# Strontium vacancies in crystals that contain silicon: defect formation energy and outward shift of the neighbours

The table below lists the defect formation energy and outward shift of the neighbours of 6 strontium vacancies in crystals that contain silicon. All values were calculated with PBEsol in VASP.

```
crystal,crystal structure,defect,defect formation energy (eV),mean outward shift of neighbours (Å)
SrSiN2,P2_1/c,"Sr vacancy, cell of 31 atoms",5.740,0.12
SrAg2Si2,I4/mmm,"Sr vacancy, cell of 24 atoms",3.931,-0.02
SrAl2Si2,P-3m1,"Sr vacancy, cell of 29 atoms",3.581,-0.05
SrSi2,Pnma,"Sr vacancy (9-fold site), cell of 23 atoms",3.147,-0.03
SrAlSi,P-6m2,"Sr vacancy, cell of 23 atoms",2.879,-0.07
SrTiSi2,Pmc2_1,"Sr vacancy, cell of 31 atoms",2.346,-0.09
```

Crystals with a higher defect formation energy generally also had a larger outward shift of the neighbours. A comparison of the Sr vacancy in SrAl2Si2 and the Sr vacancy in SrSi2 gave a contrary result: the Sr vacancy in SrAl2Si2 had a higher defect formation energy (3.581 eV, against 3.147 eV for the Sr vacancy in SrSi2), but its outward shift of the neighbours was smaller (-0.05 Å, against -0.03 Å). Of the crystals in the table, the Sr vacancy in SrSiN2 had the largest outward shift of the neighbours, at 0.12 Å, and the Sr vacancy in SrTiSi2 the smallest, at -0.09 Å. The defect energies were calculated for neutral defects, with atoms exchanged against the pure elements.